**Results for the Fermi velocity, mean nearest-neighbour distance and band gap of crystals of space group R-3m that contain bromine**

Calculations with PBE in VASP 6.6.1 gave the Fermi velocity, mean nearest-neighbour distance and band gap for 8 crystals of space group R-3m that contain bromine, which are tabulated below. The mean atomic mass in the table was obtained directly from the formula and not from the calculations.

```
crystal  mean Fermi velocity (×10⁵ m/s)  mean nearest-neighbour distance (Å)  mean atomic mass (u)  band gap (eV)
Hg2BiBr                           5.720                                 3.11                   173          0.000
Cd2SbBr                           6.879                                 3.02                   107          0.000
Zn2BiBr                           7.673                                 2.91                   105          0.000
Zn2SbBr                           7.756                                 2.83                    83          0.000
Cu2SbBr                           6.712                                 2.72                    82          0.000
Zn2AsBr                           7.036                                 2.68                    71          0.000
Mn2BrN                            2.532                                 2.25                    51          0.000
Al2PBr                            6.409                                 2.65                    41          0.000
```

In general, a larger mean nearest-neighbour distance went together with a higher mean atomic mass, although not in every case. One deviation concerned Al2PBr and Mn2BrN. Although Al2PBr had the larger mean nearest-neighbour distance, with 2.65 Å against 2.25 Å, its mean atomic mass (41 u) was lower than that of Mn2BrN (51 u). In the series Zn2AsBr 2.68 Å, Zn2SbBr 2.83 Å, Zn2BiBr 2.91 Å, where only one element changed down its group, the mean nearest-neighbour distance grew with each step. Of the crystals listed, Hg2BiBr had the largest mean nearest-neighbour distance (3.11 Å) and Mn2BrN the smallest (2.25 Å).

It is known that band gaps from PBE tend to be smaller than measured band gaps.